**Crystals that contain sulfur: refractive index, elastic constant C11, Young's modulus and effective hole mass**

These 19 crystals that contain sulfur are listed with their refractive index, elastic constant C11, Young's modulus and effective hole mass, which we calculated with PBE+D3(BJ) in VASP.

| crystal | long-wavelength refractive index | C11 (GPa) | Young's modulus (GPa) | hole mass (mₑ) |
|---|---|---|---|---|
| WSeS (P6_3mc) | 3.53 | 227 | 114 | 0.7 |
| MgAl2Se2S2 (R-3m) | 2.33 | 97 | 53 | 1.0 |
| Mo2SeS3 (P3m1) | 3.64 | 220 | 108 | 0.8 |
| SiSeS (P3m1) | 2.94 | 183 | 77 | 0.5 |
| WS2 (R3m) | 3.43 | 255 | 118 | 0.6 |
| AlGaSeS (P3m1) | 2.59 | 102 | 50 | 0.4 |
| Al4SeS3 (P3m1) | 2.49 | 107 | 51 | 0.6 |
| HfSnS4 (P-3m1) | 2.87 | 137 | 63 | 0.7 |
| Al4TeSe2S (P3m1) | 2.67 | 90 | 46 | 0.3 |
| MoS2 (R3m) | 3.61 | 234 | 111 | 0.7 |
| MoS2 (P6_3/mmc) | 3.57 | 232 | 110 | 0.7 |
| HfS2 (CdI2 type) | 3.01 | 147 | 69 | 0.7 |
| WMoS4 (P-6m2) | 3.49 | 243 | 115 | 0.7 |
| Al4Se3S (P3m1) | 2.56 | 97 | 47 | 0.5 |
| PtSn2S6 (P-3m1) | 3.28 | 152 | 67 | 1.7 |
| ZrHfS4 (P-3m1) | 3.10 | 143 | 69 | 0.6 |
| W2SeS3 (P3m1) | 3.47 | 240 | 117 | 0.7 |
| WS2 (P6_3/mmc) | 3.41 | 254 | 119 | 0.6 |
| ZrSnS4 (P-3m1) | 2.99 | 133 | 62 | 0.7 |

Crystals with a higher refractive index tend to have a higher elastic constant C11 as well, though not in every case. Take Mo2SeS3 and WS2 (R3m): the refractive index is higher for Mo2SeS3 (3.64 against 3.43), but the elastic constant C11 is lower (220 GPa against 255 GPa). Averaged over the 5 crystals that contain aluminium, the refractive index is 2.53, against 3.31 for the rest. Mo2SeS3 has the highest refractive index in the table, 3.64, while MgAl2Se2S2 has the lowest, 2.33.